### Band gap, effective hole mass, effective electron mass and volume per atom across crystals of space group R3m

Let's look at 15 crystals of space group R3m. We use SIESTA 5.4.2 with WC to calculate their band gap, effective hole mass, effective electron mass and volume per atom, and the table sums them up.

```
crystal	band gap (eV)	hole mass (mₑ)	electron mass (mₑ)	volume per atom (Å³)
Mg2Cd3Te5	1.1	0.25	0.10	34.203
Zn2Cd3Te5	0.7	0.18	0.07	32.062
ZnCd4Te4Se	0.5	0.15	0.06	31.369
Al2SbAs	0.5	0.19	0.10	26.279
Zn2TeSe	0.5	0.19	0.08	25.807
Mg3CdSeS3	2.4	0.57	0.21	24.254
Zn3Cd2SeS4	1.4	0.32	0.14	21.855
Zn3CdHgS5	0.8	0.35	0.12	21.754
Zn3Cd2S5	1.5	0.44	0.15	21.207
Si9Ge	0.4	0.19	0.26	20.572
Zn3Be2Se2S3	2.2	0.46	0.20	18.653
B5Sb4As	0.8	0.21	0.30	17.428
YInN2	0.7	1.59	0.14	16.933
Sc4In3N7	0.8	0.43	0.48	11.908
ZnAlInO4	1.9	2.47	0.25	11.346
```

If we scan the band gap column, Mg3CdSeS3 comes out on top and Si9Ge ends up at the bottom. Band gap and effective hole mass tend to move together here: a larger band gap usually comes with a larger effective hole mass. Zn3Cd2SeS4 breaks this: its band gap is 1.4 eV against 0.7 eV for YInN2, so it has the larger band gap, yet its effective hole mass of 0.32 mₑ is smaller than the 1.59 mₑ of YInN2.